### Crystals of space group Pm that contain nitrogen: lattice parameter b and density

For 7 crystals of space group Pm that contain nitrogen, the lattice parameter b and density were obtained from LDA calculations carried out with CP2K, and the results are collected in the following table. The mean atomic mass given in the table is derived from the composition rather than from the calculations.

```json
[
  {"crystal": "Y2GaBN4", "mean atomic mass (u)": 39, "b (Å)": 3.25, "density (g/cm³)": 5.72},
  {"crystal": "Ga3In3As5N", "mean atomic mass (u)": 79, "b (Å)": 3.99, "density (g/cm³)": 5.80},
  {"crystal": "Ga3AlN4", "mean atomic mass (u)": 37, "b (Å)": 3.15, "density (g/cm³)": 5.53},
  {"crystal": "Si5SnN8", "mean atomic mass (u)": 27, "b (Å)": 2.97, "density (g/cm³)": 3.98},
  {"crystal": "AlGa3SbPN2", "mean atomic mass (u)": 52, "b (Å)": 3.24, "density (g/cm³)": 5.14},
  {"crystal": "Zr2Si2GeSnN8", "mean atomic mass (u)": 39, "b (Å)": 3.16, "density (g/cm³)": 4.86},
  {"crystal": "YAlGa2N4", "mean atomic mass (u)": 39, "b (Å)": 3.28, "density (g/cm³)": 5.25}
]
```

As a rule, those crystals whose mean atomic mass is higher also have a lattice parameter b that is larger. An exception is AlGa3SbPN2 compared with YAlGa2N4. Its mean atomic mass is higher: 52 u versus 39 u. Its lattice parameter b is smaller: 3.24 Å versus 3.28 Å. The extremes of the lattice parameter b in this set are Ga3In3As5N, at 3.99 Å, and Si5SnN8, at 2.97 Å, the former being the largest and the latter the smallest. The densities here are likely slightly too high, since LDA usually gives volumes a little smaller than measured.